The densities of states near the Fermi level of crystals that contain germanium as calculated

Using GPAW with PBE, the densities of states near the Fermi level were calculated for 12 crystals that contain germanium, and the table below presents them side by side. Before these calculations, the crystal structures had been relaxed with a different method, namely r2SCAN. Unlike the other columns, the mean atomic mass is not computed from the calculations. It is fixed by the formula alone.

| crystal | structure | mean atomic mass (u) | DOS within 0.2 eV of the Fermi level (states/eV per atom) |
|---|---|---|---|
| Ge5Sn | I-4m2 | 80.31 | 0.039 |
| Ge2SnPb | R3m | 117.79 | 0.106 |
| WMoSi3Ge | P4mm | 72.78 | 0.118 |
| ZnGeAs2 | R3m | 71.96 | 0.158 |
| SiGeC | P3m1 | 37.58 | 0.177 |
| Si3Ge3PbC | R3m | 65.17 | 0.183 |
| NbW2Si5Ge | Cm | 74.85 | 0.262 |
| LaAl2Ge2 | P-3m1 | 67.63 | 0.377 |
| Hf2Ge | I4/mcm | 143.20 | 0.380 |
| GeSnC | P3m1 | 67.78 | 0.396 |
| Ti3VSi2Ge2 | Pm | 49.50 | 0.534 |
| HfRhGe | P-62m | 118.01 | 0.641 |

Of all the crystals in the table, HfRhGe has the highest density of states near the Fermi level, at 0.641 states/eV per atom, whereas Ge5Sn has the lowest density of states near the Fermi level, at 0.039 states/eV per atom. Comparing the mean atomic mass with the density of states near the Fermi level across the table, we find no consistent pattern connecting them. Ge2SnPb and HfRhGe have nearly the same mean atomic mass, 117.79 u and 118.01 u, yet their density of states near the Fermi level differs clearly, at 0.106 states/eV per atom and 0.641 states/eV per atom respectively.